Calculated values of the volume per atom and density are given below for 18 crystals of space group I4mm. They were obtained with PBEsol, using GPAW.

| crystal | volume per atom (Å³) | density (g/cm³) |
|---|---|---|
| TaNbS5 | 33.60 | 3.07 |
| BaAuSi2Ge | 21.00 | 7.32 |
| SrRhGe3 | 19.81 | 6.85 |
| Cs2GeI5Br | 39.54 | 4.91 |
| ZrTiSn2O6 | 13.42 | 5.85 |
| CaMgMnO4 | 10.76 | 4.04 |
| Cu8SiGe3 | 13.26 | 7.87 |
| LuNiPtSi2 | 15.58 | 10.34 |
| BaFe2AsP | 18.22 | 6.47 |
| Cu2AgAuSn2 | 17.82 | 10.39 |
| Cs2SnPbBrCl5 | 35.29 | 3.99 |
| BaNi2SbAs | 20.85 | 7.19 |
| LaFeGe3 | 18.35 | 7.47 |
| NaTlNiF4 | 14.52 | 5.91 |
| BaIn2CoAg | 23.65 | 7.50 |
| Li4Fe4SbAsP2 | 14.36 | 4.91 |
| WSiO5 | 14.82 | 4.67 |
| Cs2AlInBrCl5 | 30.53 | 3.62 |

For these crystals, knowledge of the volume per atom gives no clear indication of the density. Dividing the mean atomic mass, in u, by the volume per atom, in Å³, and multiplying by 1.6605 gives the density in g/cm³. Averaged over the 3 crystals that contain bromine, the volume per atom amounts to 35.12 Å³. For the rest of the table the corresponding mean is 18.00 Å³. Among the crystals listed, Cs2GeI5Br has the largest volume per atom, at 39.54 Å³, whereas the smallest volume per atom, 10.76 Å³, belongs to CaMgMnO4.